Crystals that contain barium: band gap, effective hole mass and formation energy

Using VASP and PBE, we calculated the band gap, effective hole mass and formation energy of 7 crystals that contain barium, and the table that follows lists them for each crystal.

| crystal | structure | band gap (eV) | hole mass (mₑ) | formation energy (eV/atom) |
|---|---|---|---|---|
| Ba4Cu2Se3O3 | Cm | 0.335 | 0.34 | -1.5489 |
| BaLa3As3S | P-6m2 | 0.814 | 0.37 | -1.4278 |
| BaAl2SnO6 | Imm2 | 0.984 | 0.93 | -2.3600 |
| Ba3Ta2CdO9 | P-3m1 | 3.497 | 1.37 | -2.7627 |
| BaSrZn2N2F2 | P4mm | 1.298 | 0.77 | -1.4996 |
| BaCa7Zn4S12 | Pm | 2.313 | 0.73 | -1.5966 |
| BaSr3Cl4F4 | I4mm | 5.759 | 2.10 | -3.2610 |

As a rule, though not without exceptions, the crystals whose formation energy is higher are those whose effective hole mass is smaller. You can see an exception in BaLa3As3S and Ba4Cu2Se3O3: BaLa3As3S has the higher formation energy of the two, -1.4278 eV/atom compared with -1.5489 eV/atom, and still its effective hole mass (0.37 mₑ) is larger than that of Ba4Cu2Se3O3 (0.34 mₑ). Of all the crystals here, BaLa3As3S has the highest formation energy (-1.4278 eV/atom), while BaSr3Cl4F4 has the lowest (-3.2610 eV/atom).

As is usual for PBE, the calculated band gaps tend to be smaller than the measured ones.